# Table of elastic constant C33 and transverse speed of sound for crystals of space group R3m

For 9 crystals of space group R3m we calculated the elastic constant C33 and transverse speed of sound with SevenNet-0 in SevenNet, and the results are gathered in the table below. Calculations of this kind do not tell us whether all of these crystals can actually be made, and some of them exist only on paper.

```
crystal,C33 (GPa),transverse speed of sound (km/s)
In7Cu4Sb,68.8,1.192
VSn3TeS7,60.8,1.801
In2AsP,80.1,2.111
GaIn4AsP4,89.8,2.263
InB3Sb2P2,180.9,2.317
MnZnS2,105.8,2.385
ZrTiGe2O6,108.4,2.470
HfTaVC2,316.8,2.474
ZrHfGe2O6,106.4,2.536
```

Sorting the table by elastic constant C33 shows the transverse speed of sound mostly rising with it, so crystals with a higher elastic constant C33 usually have a higher transverse speed of sound. The tendency does not hold for InB3Sb2P2 and ZrHfGe2O6. Although the elastic constant C33 of InB3Sb2P2 is higher (180.9 GPa against 106.4 GPa), its transverse speed of sound is lower than that of ZrHfGe2O6 (2.317 km/s against 2.536 km/s). The elastic constant C33 ranges from 60.8 GPa for VSn3TeS7 up to 316.8 GPa for HfTaVC2.